## Table of density, formation energy and mean nearest-neighbour distance: crystals that contain gallium

We calculated the density, formation energy and mean nearest-neighbour distance of 10 crystals that contain gallium with PET-OMat-S in UPET and give the results in the table. Mean atomic masses are given for comparison. They follow from the formula and are not an output of the calculations.

| crystal | mean atomic mass (u) | density (g/cm³) | formation energy (eV/atom) | mean nearest-neighbour distance (Å) |
|---|---|---|---|---|
| YScGaN3 (Imm2) | 40.9 | 5.581 | -1.16 | 2.21 |
| Sc4Ga3N7 (Cm) | 34.8 | 5.298 | -1.10 | 2.14 |
| Li2GaInI6 (Fm-3m) | 96.0 | 3.785 | -0.60 | 3.21 |
| Al3Ga3Co2Pt2 (Pm) | 79.8 | 8.745 | -0.57 | 2.48 |
| Al2GaInP4 (P1) | 45.3 | 3.396 | -0.46 | 2.40 |
| AlGa3In2P6 (Pm) | 54.3 | 3.986 | -0.37 | 2.41 |
| Nb2GaRh (Pmmm) | 89.6 | 9.162 | -0.36 | 2.76 |
| Ga2InN3 (C222_1) | 49.4 | 6.267 | -0.30 | 2.01 |
| Ga2B2SbP3 (Fmm2) | 47.0 | 4.451 | -0.03 | 2.15 |
| Ga3In2BSb6 (Pmm2) | 98.3 | 5.491 | 0.03 | 2.59 |

The mean nearest-neighbour distance ranges from 2.01 Å for Ga2InN3 up to 3.21 Å for Li2GaInI6. In most cases a crystal whose mean atomic mass is higher than another's also has a mean nearest-neighbour distance that is larger. One case against the tendency: Ga2InN3 has a mean atomic mass of 49.4 u and YScGaN3 one of 40.9 u, but the mean nearest-neighbour distance of Ga2InN3 (2.01 Å) is smaller than that of YScGaN3 (2.21 Å).